A comparison of crystals of space group P3m1 by Poisson's ratio and volume per atom

My calculations with SevenNet-l3i5 in SevenNet 0.13.0 gave the Poisson's ratio and volume per atom of the 10 crystals of space group P3m1 shown in the table.

| crystal | Poisson's ratio | volume per atom (Å³) |
|---|---|---|
| MgZn2CuO4 | 0.39 | 12.195 |
| AlB2As3 | 0.26 | 16.396 |
| AlIn3N4 | 0.32 | 14.694 |
| GaInP2 | 0.26 | 23.663 |
| HfNbAlC | 0.30 | 15.750 |
| Si3Ge2Sn | 0.29 | 23.701 |
| MgZnSe2 | 0.34 | 25.381 |
| ZrHfSiN3 | 0.30 | 10.607 |
| Si5Ge6Sn | 0.31 | 23.204 |
| TiNbC | 0.28 | 13.806 |

Comparing the Poisson's ratio with the volume per atom, I did not see a consistent pattern in these crystals.

Calculations like these do not show whether all of these crystals can actually be made, and some of them exist only on paper.